**Table of ionisation energy, minimum direct gap and electron affinity: films with (001) faces**

Below are ionisation energy, minimum direct gap and electron affinity for 21 films with (001) faces. The values come from HSE06@PBE calculations run in GPAW. Structures come from an earlier relaxation with PBEsol.

```
crystal,crystal structure,film,ionisation energy (eV),minimum direct gap (eV),electron affinity (eV)
CdSnO3(001),C2/m,14.1 Å,8.19,2.32,5.914
Na2CdSnS4(001),I-42m,9.9 Å,6.79,1.28,5.513
PtI2(001),P2_1/c,6.7 Å,6.07,0.97,5.217
ZnWO4(001),P2/c,7.4 Å,8.87,3.91,4.981
RuP4(001),P-1,18.6 Å,5.50,1.18,4.365
AlGaO3(001),C2/m,22.2 Å,8.01,3.76,4.259
MgTa2O6(001),P4_2/mnm,13.8 Å,8.75,4.69,4.063
Si(001),diamond,"20.4 Å, H-capped",5.13,1.43,3.705
KNa2SbS4(001),I-42m,11.7 Å,6.86,3.32,3.537
SiGe(001),C2/c,"5.6 Å, H-capped",5.69,2.84,2.880
NbGaO4(001),C2/m,6.3 Å,8.06,5.85,2.512
ZrSiO4(001),I4_1/a,7.8 Å,8.72,6.38,2.421
SnF2(001),P4_12_12,10.3 Å,6.22,3.89,2.332
ZrSO(001),P2_13,8.5 Å,5.52,3.44,2.267
MgSiO3(001),C2/c,4.9 Å,7.12,5.13,2.025
Na3Li2Cl5(001),–,"14 Å, Li at the surface",8.16,6.38,1.898
ZrHfO4(001),P2_1,5.2 Å,5.79,4.58,1.387
NaLaO2(001),I4_1/amd,8.5 Å,4.36,3.30,1.053
NaF(001),rock salt,9.3 Å,8.64,7.73,0.908
CsCl(001),rock salt,13.8 Å,6.79,5.96,0.856
KF(001),rock salt,10.6 Å,7.83,7.16,0.663
```

The electron affinity ranges from 0.663 eV for KF(001) to 5.914 eV for CdSnO3(001). Sorting by electron affinity brings out an inverse trend. A larger electron affinity generally means a smaller minimum direct gap.

Against the trend, MgTa2O6(001) has a larger electron affinity than NaLaO2(001), 4.063 eV against 1.053 eV, and a minimum direct gap that is larger, 4.69 eV against 3.30 eV. Of the crystals listed, 3 contain fluorine. For them the electron affinity averages 1.301 eV. The remaining crystals average 3.270 eV.